Effective electron masses across crystals of three elements

I ran r2SCAN calculations in VASP 6.6.1 for 11 crystals of three elements, and the table collects the resulting effective electron masses. All structures used here come from an earlier relaxation with PBEsol. The average atomic mass is just a consequence of the composition, so it is not an output of the calculations.

```
crystal   structure  mean atomic mass (u)  electron mass (mₑ)
Si2GeN4          Pm                    26                0.40
Mg2Zn3O5        R3m                    32                0.26
SnSiO4           P2                    35                0.48
Mg5Se2S3        R3m                    38                0.25
ScInN2         P3m1                    47                0.22
WSnO5        Pmc2_1                    55                0.57
CdSnO3          R32                    56                0.19
PbTiO3         I4/m                    61                1.07
Ti3SnSe8        P-4                    75                1.74
ZnIn2Se4       Aem2                    87                0.14
SiPb6O8      P6_3mc                    93                0.42
```

I could not see any consistent connection between the effective electron masses and the mean atomic masses in this set. Ti3SnSe8 has the largest effective electron mass, at 1.74 mₑ, while ZnIn2Se4 has the smallest, at 0.14 mₑ.